For 16 crystals that contain cobalt, we report the densities of states near the Fermi level as obtained from calculations with LAK, run in VASP. Structural relaxation was done in a separate, earlier step with PBEsol, and the values here were computed on the resulting structures. The mean atomic mass is included for reference and comes from the formula, not from the calculations.

```json
[
  {"crystal": "CoRu2Mo", "structure": "P-6m2", "mean atomic mass (u)": 89, "DOS within 0.2 eV of the Fermi level (states/eV per atom)": 0.87},
  {"crystal": "LaTaCoAu", "structure": "Amm2", "mean atomic mass (u)": 144, "DOS within 0.2 eV of the Fermi level (states/eV per atom)": 0.76},
  {"crystal": "Co4NiPd3", "structure": "Amm2", "mean atomic mass (u)": 77, "DOS within 0.2 eV of the Fermi level (states/eV per atom)": 0.74},
  {"crystal": "Co6NiPd", "structure": "Pm", "mean atomic mass (u)": 65, "DOS within 0.2 eV of the Fermi level (states/eV per atom)": 0.73},
  {"crystal": "Co3Ni2Pd3", "structure": "Pmm2", "mean atomic mass (u)": 77, "DOS within 0.2 eV of the Fermi level (states/eV per atom)": 0.72},
  {"crystal": "FeCoPt", "structure": "Imm2", "mean atomic mass (u)": 103, "DOS within 0.2 eV of the Fermi level (states/eV per atom)": 0.68},
  {"crystal": "Fe2Co3Ni3", "structure": "P-4m2", "mean atomic mass (u)": 58, "DOS within 0.2 eV of the Fermi level (states/eV per atom)": 0.58},
  {"crystal": "MnCo2Ni", "structure": "P4/mmm", "mean atomic mass (u)": 58, "DOS within 0.2 eV of the Fermi level (states/eV per atom)": 0.57},
  {"crystal": "BaIn2CoAg", "structure": "I4mm", "mean atomic mass (u)": 107, "DOS within 0.2 eV of the Fermi level (states/eV per atom)": 0.57},
  {"crystal": "CoMo2", "structure": "Fmmm", "mean atomic mass (u)": 84, "DOS within 0.2 eV of the Fermi level (states/eV per atom)": 0.49},
  {"crystal": "MnCoAg2O4", "structure": "I-4m2", "mean atomic mass (u)": 49, "DOS within 0.2 eV of the Fermi level (states/eV per atom)": 0.43},
  {"crystal": "FeCoO2", "structure": "P4/mmm", "mean atomic mass (u)": 37, "DOS within 0.2 eV of the Fermi level (states/eV per atom)": 0.41},
  {"crystal": "Co2RuSi6", "structure": "Immm", "mean atomic mass (u)": 43, "DOS within 0.2 eV of the Fermi level (states/eV per atom)": 0.40},
  {"crystal": "Co3NiSi4", "structure": "R3", "mean atomic mass (u)": 43, "DOS within 0.2 eV of the Fermi level (states/eV per atom)": 0.38},
  {"crystal": "CoMoSi4", "structure": "R-3m", "mean atomic mass (u)": 45, "DOS within 0.2 eV of the Fermi level (states/eV per atom)": 0.32},
  {"crystal": "TiAlCoRh", "structure": "Pmmm", "mean atomic mass (u)": 59, "DOS within 0.2 eV of the Fermi level (states/eV per atom)": 0.31}
]
```

- As a rule, though not without exceptions, the crystals whose mean atomic mass is higher are also those whose density of states near the Fermi level is higher.
- An example that runs the other way is BaIn2CoAg, whose mean atomic mass of 107 u is higher than the 77 u of Co4NiPd3, while its density of states near the Fermi level, 0.57 states/eV per atom, is lower than the 0.74 states/eV per atom found for Co4NiPd3.
- For the 3 crystals that contain silicon, the mean density of states near the Fermi level comes to 0.37 states/eV per atom, against 0.60 states/eV per atom for the other entries.